The table below gives calculated formation energy, lattice parameter b, volume per atom and density for 6 crystals of space group Cmcm that contain phosphorus, obtained with PBE as implemented in CP2K.

```
crystal  formation energy (eV/atom)  b (Å)  volume per atom (Å³)  density (g/cm³)
TiPO4                         -2.45   8.11                 11.08            3.568
VPO4                          -2.20   7.87                 11.12            3.631
FePO4                         -1.77   7.91                 11.34            3.681
NbP                           -0.77   8.94                 15.48            6.646
Au2SiP2                        0.12  11.30                 19.92            8.070
Au2PbP2                       -0.16  11.55                 21.73           10.136
```

- In most cases, the entries with a higher density are also those with a larger lattice parameter b.
- The trend does not hold for VPO4 and TiPO4. Although VPO4 has the higher density of the two (3.631 g/cm³ versus 3.568 g/cm³), its lattice parameter b of 7.87 Å is smaller than that of TiPO4 (8.11 Å).
- Averaged over the 3 entries that contain oxygen, the lattice parameter b is 7.96 Å, compared with 10.60 Å for the rest.